## Band gap and electron affinity of single layers

Calculations with revPBE in GPAW gave the band gap and electron affinity of the 9 single layers listed here. All structures used here had been relaxed beforehand with PBEsol.

```
crystal   band gap (eV)  electron affinity (eV)
WGeTe3              0.1                   4.074
HfMoSnS6            0.2                   5.387
HfSnS4              0.3                   6.135
SnSb2Te4            0.6                   4.082
Ga3Te2S             1.8                   3.380
MoS2                1.8                   4.050
CdPb5O6             2.4                   1.810
BePO3               3.3                   3.081
PbSO4               4.0                   3.015
```

Electron affinity and band gap tended to move in opposite directions: where the electron affinity was larger, the band gap was mostly smaller. HfSnS4 and WGeTe3 did not follow this tendency. HfSnS4 had the larger electron affinity of the two (6.135 eV against 4.074 eV), but its band gap of 0.3 eV was larger than the 0.1 eV of WGeTe3.

Of the entries, 3 contain oxygen. Their mean band gap was 3.2 eV, compared with 0.8 eV for the others. PbSO4 had the largest band gap in the table (4.0 eV), and WGeTe3 had the smallest band gap (0.1 eV). A similar electron affinity did not mean a similar band gap: WGeTe3 and MoS2 had 4.074 eV and 4.050 eV, yet 0.1 eV and 1.8 eV.